Data for point defects in crystals that contain selenium: defect formation energy and maximum gap near the Fermi level

The table below lists the defect formation energy and maximum gap near the Fermi level of 9 point defects in crystals that contain selenium, as I calculated them with rev-vdW-DF2 in Quantum ESPRESSO 7.5.

```
crystal      crystal structure                                               defect  defect formation energy (eV)  max. gap near the Fermi level (eV)
ZrSeS                     P3m1                   S-on-Se antisite, cell of 27 atoms                          -0.5                                0.53
BiSb3Te3Se3                R3m           Sb vacancy (site 3 of 3), cell of 29 atoms                           2.2                                0.30
W2TeSe3                   P3m1           Se vacancy (site 1 of 3), cell of 23 atoms                           3.3                                0.29
PdPtSe2S2                  P-1    Pd-on-Pt antisite (site 2 of 2), cell of 24 atoms                           0.0                                0.22
WMoTe2Se2                P-6m2                  Te-on-Se antisite, cell of 24 atoms                           0.6                                0.54
Mo2Se3S                   P3m1     S-on-Se antisite (site 1 of 3), cell of 24 atoms                          -0.6                                0.78
ZrHf3Se5S3                  Cm     Se-on-S antisite (site 2 of 3), cell of 24 atoms                           0.5                                0.41
Al2SeS                   P-6m2                   Se-on-S antisite, cell of 32 atoms                           0.5                                1.17
Sb4Se3S3                P2_1/m  Sb vacancy (next to 5 S and 1 Se), cell of 39 atoms                           2.9                                0.75
```

The maximum gap near the Fermi level ranges from 0.22 eV for the Pd-on-Pt antisite in PdPtSe2S2 to 1.17 eV for the Se-on-S antisite in Al2SeS. Knowing the maximum gap near the Fermi level of a crystal in this table tells little about its defect formation energy.